# Density and volume per atom of crystals of two elements

We calculated the density and volume per atom of 11 crystals of two elements. The method was r2SCAN. The program was the unnamed code. The results are collected in the table below.

| crystal | density (g/cm³) | volume per atom (Å³) |
|---|---|---|
| Ag5Sn (C2) | 9.99 | 18.2 |
| Co3As (Pm-3n) | 8.96 | 11.7 |
| V5S4 (I4/m) | 5.04 | 14.0 |
| Nb8Ru (I4/mmm) | 8.95 | 17.4 |
| Zr2Sb (I4/mmm) | 7.43 | 22.7 |
| CeO2 (rutile) | 6.05 | 15.7 |
| Al3Mo4 (P6/mmm) | 7.42 | 14.9 |
| Ge3As4 (P31c) | 4.90 | 25.1 |
| BeCu2 (cubic Laves) | 6.39 | 11.8 |
| Au2Pb (I4_1/amd) | 15.35 | 21.7 |
| Mo2C (Pbcn) | 9.10 | 12.4 |

Which crystal has the highest density? The answer is Au2Pb, with 15.35 g/cm³. The lowest density is found for Ge3As4, with 4.90 g/cm³. The volume per atom and the density do not follow each other in any clear way. Knowing one does not tell you the other in this table. Here is the rule for density. Divide the mean atomic mass by the volume per atom. With the mass in u and the volume in Å³, multiplying by 1.6605 gives g/cm³.